For this report, the density of states near the Fermi level and Fermi velocity of 16 crystals that contain silver were calculated with LDA using Quantum ESPRESSO 7.5, and the results are collected in the following table. These calculations start from crystal structures which had been relaxed with PBE beforehand. It should be said that the mean atomic mass does not come from the calculations but simply from the formula of each crystal.

| crystal | DOS within 0.2 eV of the Fermi level (states/eV per atom) | mean Fermi velocity (×10⁵ m/s) | mean atomic mass (u) |
|---|---|---|---|
| AgPb (CsCl type) | 0.382 | 10.600 | 157.53 |
| LaAgAu (P-6m2) | 0.802 | 4.472 | 147.92 |
| Ag2Pt (I4/mmm) | 0.440 | 7.829 | 136.94 |
| CdAg2Pb (Pmm2) | 0.317 | 8.658 | 133.84 |
| TlCdAg2 (Pmm2) | 0.306 | 9.932 | 133.13 |
| InCdAg2 (Pmm2) | 0.273 | 11.314 | 110.74 |
| Ag3Sn (Cu3Au type) | 0.314 | 11.255 | 110.58 |
| LaZnAg (P-6m2) | 0.756 | 3.996 | 104.05 |
| LaCuAg (P-6m2) | 0.707 | 4.883 | 103.44 |
| Cd2CuAg (P4/mmm) | 0.276 | 11.910 | 99.06 |
| NiCuAgSn (F-43m) | 0.420 | 7.923 | 87.20 |
| LiLaAg (P-6m2) | 0.967 | 3.156 | 84.57 |
| ScAgSe2 (P4/mmm) | 0.341 | 5.109 | 77.69 |
| ScAg (CsCl type) | 0.877 | 4.192 | 76.41 |
| NiAgAsCl (R3m) | 0.619 | 3.262 | 69.23 |
| Al2AgPd (Heusler) | 0.212 | 12.434 | 67.06 |

At 0.967 states/eV per atom, the density of states near the Fermi level of LiLaAg is the highest in the table, whereas Al2AgPd has the lowest density of states near the Fermi level, with 0.212 states/eV per atom. In most cases, the crystals with a higher Fermi velocity are the ones whose density of states near the Fermi level is lower, so the two properties tend to change in opposite directions.

One exception can be seen when comparing LaAgAu with NiAgAsCl. Although LaAgAu has the higher Fermi velocity (4.472 ×10⁵ m/s against 3.262 ×10⁵ m/s), its density of states near the Fermi level of 0.802 states/eV per atom is higher than that of NiAgAsCl, which is 0.619 states/eV per atom. Likewise, when AgPb is compared with CdAg2Pb, the Fermi velocity is higher for AgPb (10.600 ×10⁵ m/s rather than 8.658 ×10⁵ m/s), and yet its density of states near the Fermi level is higher (0.382 states/eV per atom rather than 0.317 states/eV per atom). If the table is split into the 4 crystals that contain lanthanum and the others, the mean density of states near the Fermi level is 0.808 states/eV per atom for the first group and 0.398 states/eV per atom for the second.